The surface energy and mean nearest-neighbour distance given below were computed for 8 films that contain scandium at the PET-OMAD-S level, with UPET used for all runs.

| crystal | crystal structure | film | surface energy (J/m²) | mean nearest-neighbour distance (Å) |
|---|---|---|---|---|
| YSc2N3(10-10) | P-3m1 | 8.5 Å | 3.01 | 2.092 |
| La3Sc(100) | Imm2 | 3.6 Å | 0.97 | 3.423 |
| YSc2(11-20) | R-3m | 8.4 Å | 1.15 | 3.135 |
| YSc(11-20) | WC type | 6.9 Å | 1.06 | 3.220 |
| Sc2GaN3(10-10) | P-3m1 | 8.1 Å | 2.80 | 2.018 |
| ScCu(010) | Cmcm | 19.8 Å | 1.10 | 2.631 |
| ScTaB2(100) | Pmn2_1 | 6.3 Å | 2.96 | 2.044 |
| ScVSiGe(010) | Pmc2_1 | 15.2 Å | 1.90 | 2.507 |

In terms of mean nearest-neighbour distance, La3Sc(100) comes out on top with 3.423 Å, and Sc2GaN3(10-10) at the bottom with 2.018 Å. Where a crystal has a larger mean nearest-neighbour distance than another, its surface energy is in most cases lower. A counterexample is given by YSc2N3(10-10) and Sc2GaN3(10-10). Although YSc2N3(10-10) has the larger mean nearest-neighbour distance (2.092 Å against 2.018 Å), a higher surface energy is obtained for it (3.01 J/m² against 2.80 J/m²).